Band gap, density and mean nearest-neighbour distance of crystals of space group R3m

The following table gives the band gap, density and mean nearest-neighbour distance of 9 crystals of space group R3m. The values are results of SCAN calculations carried out in VASP 6.6.1. Unlike the other quantities, the mean atomic mass requires no calculation beyond the formula.

| crystal | mean atomic mass (u) | band gap (eV) | density (g/cm³) | mean nearest-neighbour distance (Å) |
|---|---|---|---|---|
| Hg2SeS | 128.05 | 0.000 | 7.76 | 2.58 |
| AlIn6Sb3As4 | 98.63 | 0.000 | 5.42 | 2.66 |
| SbAs | 98.34 | 0.000 | 6.39 | 2.74 |
| Ca2TeSe | 71.68 | 2.971 | 3.03 | 2.89 |
| AlBSb2 | 70.33 | 0.000 | 4.93 | 2.39 |
| Mg2AsI | 62.61 | 1.207 | 3.28 | 2.60 |
| AlBAs2 | 46.91 | 0.774 | 4.29 | 2.18 |
| B5As2P3 | 29.68 | 1.244 | 3.98 | 1.98 |
| AlBP2 | 24.93 | 0.863 | 2.60 | 2.08 |

Sorting the table by mean atomic mass shows the mean nearest-neighbour distance increasing for the most part. An exception is Hg2SeS: its mean atomic mass is higher than that of Ca2TeSe (128.05 u against 71.68 u), yet its mean nearest-neighbour distance is smaller (2.58 Å against 2.89 Å).